Shear modulus, density, elastic constant C33 and elastic constant C11 of crystals of space group P3m1

Using UPET 0.3.1 and PET-OMAD-S, the shear modulus, density, elastic constant C33 and elastic constant C11 were calculated for 12 crystals of space group P3m1, as listed in the table below.

| crystal | shear modulus (GPa) | density (g/cm³) | C33 (GPa) | C11 (GPa) |
|---|---|---|---|---|
| CdSnTeSe | 6.7 | 5.519 | 43.77 | 53 |
| Cd2HgSeS2 | 15.2 | 6.046 | 87.08 | 82 |
| GaBAs2 | 53.3 | 5.344 | 225.88 | 156 |
| TiNb2CN2 | 140.0 | 7.341 | 417.54 | 462 |
| GePb5C4 | 24.8 | 9.354 | 110.42 | 114 |
| AlGa4InN6 | 88.9 | 5.877 | 349.33 | 297 |
| BaSrAlGa3 | 26.8 | 4.744 | 58.82 | 88 |
| AlGa7Sb8 | 26.4 | 5.408 | 100.09 | 85 |
| Ga2In4Sb5As | 21.3 | 5.637 | 90.38 | 72 |
| In8Sb4As3P | 20.3 | 5.569 | 90.61 | 73 |
| AlWAsC | 24.3 | 7.698 | 189.83 | 200 |
| Zn2CdHgSe4 | 19.1 | 6.224 | 102.41 | 77 |

Looking at the elastic constant C33, CdSnTeSe is at the low end of the table with 43.77 GPa and TiNb2CN2 at the high end with 417.54 GPa. A higher elastic constant C33 tends to come with a higher elastic constant C11 in this table. In8Sb4As3P and BaSrAlGa3 go against this: In8Sb4As3P has an elastic constant C33 of 90.61 GPa and BaSrAlGa3 one of 58.82 GPa, but the elastic constant C11 is 73 GPa for In8Sb4As3P and 88 GPa for BaSrAlGa3, so that of In8Sb4As3P is lower. Splitting the table helps here: 3 crystals contain carbon, with a mean elastic constant C33 of 239.26 GPa, against 127.60 GPa for the others.